### Numerical experiment: maximum atomic spin moments of crystals that contain titanium

In this experiment 7 crystals that contain titanium were calculated with PBE in FLEUR MaX-R8.1, and their maximum atomic spin moments are set out below. Geometries were taken from a prior relaxation with LDA. Unlike the other quantities, the mean atomic mass requires no calculation beyond the formula.

| crystal | structure | mean atomic mass (u) | max. spin moment of an atom (μB) |
|---|---|---|---|
| TiAlNi | Amm2 | 45 | 0.42 |
| TiInNi | Amm2 | 74 | 0.58 |
| TiClF | P6_3/mmc | 34 | 0.62 |
| ZrTiCl2F2 | P-6m2 | 41 | 0.87 |
| Sr2TiMnO6 | P4/mmm | 37 | 2.44 |
| TiMnPb2O6 | P4/mmm | 61 | 2.49 |
| Eu2TiO4 | I4/mmm | 59 | 6.58 |

The maximum atomic spin moment ranges from 0.42 μB for TiAlNi to 6.58 μB for Eu2TiO4. No clear relation between the mean atomic mass and the maximum atomic spin moment appears in this table.